Here are 9 crystals of 5 elements, each with its effective hole mass, mean nearest-neighbour distance and density. The numbers come from calculations with PBE, run in GPAW 26.7.0.

| crystal | hole mass (mₑ) | mean nearest-neighbour distance (Å) | density (g/cm³) |
|---|---|---|---|
| BiSbAsPO10 (P1) | 2.45 | 1.74 | 4.98 |
| ZrTiSi2N4O2 (P1) | 1.96 | 1.73 | 3.19 |
| Hf4Ti2SiGeO16 (Pmmm) | 1.92 | 1.94 | 7.12 |
| ZrHf2Si4SnO16 (Immm) | 1.66 | 1.86 | 6.20 |
| HfSi2GeN4O2 (P1) | 1.55 | 1.75 | 4.67 |
| SrCaHfGeO6 (F-43m) | 1.21 | 2.10 | 6.30 |
| MgZnCdS2O (Cmc2_1) | 0.62 | 2.24 | 4.12 |
| ZrTiSnPbO6 (Pmm2) | 0.54 | 2.02 | 6.48 |
| Zn2Cd2HgSe3S2 (Cm) | 0.16 | 2.50 | 5.55 |

The mean nearest-neighbour distance is largest for Zn2Cd2HgSe3S2 (2.50 Å) and smallest for ZrTiSi2N4O2 (1.73 Å). Look down the table, and a pattern appears. A larger effective hole mass generally goes with a smaller mean nearest-neighbour distance. Compare Hf4Ti2SiGeO16 with HfSi2GeN4O2. The effective hole mass is 1.92 mₑ for Hf4Ti2SiGeO16 and 1.55 mₑ for HfSi2GeN4O2. The mean nearest-neighbour distance is 1.94 Å for Hf4Ti2SiGeO16 and 1.75 Å for HfSi2GeN4O2. So Hf4Ti2SiGeO16 has the larger effective hole mass but the larger mean nearest-neighbour distance.